Crystals of space group R32: band gaps

The values below are calculated, not measured. They give the band gaps of 12 crystals of space group R32, from WC runs in GPAW 26.7.0. Before these calculations, all structures had been relaxed with PBEsol. The mean atomic mass is not a calculated result. It follows from the formula.

\begin{tabular}{lrr}
\hline
crystal & band gap (eV) & mean atomic mass (u) \\
\hline
Zr3Ta2Al & 0.00 & 110 \\
Zr3Hf2Al & 0.00 & 110 \\
W3PN2 & 0.00 & 102 \\
CdPbO3 & 0.00 & 74 \\
LuYO3 & 4.21 & 62 \\
CdSnO3 & 0.45 & 56 \\
GaInO3 & 1.58 & 47 \\
AlInO3 & 2.48 & 38 \\
LaAlFe2O6 & 0.00 & 37 \\
YScO3 & 4.37 & 36 \\
YAlO3 & 4.16 & 33 \\
Al3GaO6 & 4.65 & 25 \\
\hline
\end{tabular}

- The band gap averages 4.25 eV over the 3 crystals that contain yttrium. Over the other crystals it averages 1.02 eV.
- In most cases, a crystal with a higher mean atomic mass has a smaller band gap. This is a tendency, not a law.
- Among the departures from this tendency is LuYO3. Its mean atomic mass of 62 u exceeds the 37 u of LaAlFe2O6, whereas its band gap (4.21 eV) is larger than the 0.00 eV found for LaAlFe2O6.